# Data for crystals of space group P3m1: elastic constant C13 and density

I used MACE 0.3.16 with MACE-MPA-0 to calculate the elastic constant C13 and density of 9 crystals of space group P3m1. The table collects the results.

```
crystal	C13 (GPa)	density (g/cm³)
HfCdSb2	19.0	7.158
LiSbS2	20.8	3.010
Ge5Pb2C	40.7	6.759
GePb3C2	46.5	8.776
AlCuAg	63.1	7.216
MgCd2SnO4	75.8	5.605
Co3Ni4Cu	101.7	8.919
NiIr2Mo2Si4	142.0	8.809
TaNb4CN4	217.8	9.322
```

In most pairs of crystals, the one with the higher elastic constant C13 also has the higher density. The tendency does not hold for MgCd2SnO4 and HfCdSb2. The elastic constant C13 of MgCd2SnO4 is higher (75.8 GPa against 19.0 GPa), but its density (5.605 g/cm³) is lower than that of HfCdSb2 (7.158 g/cm³).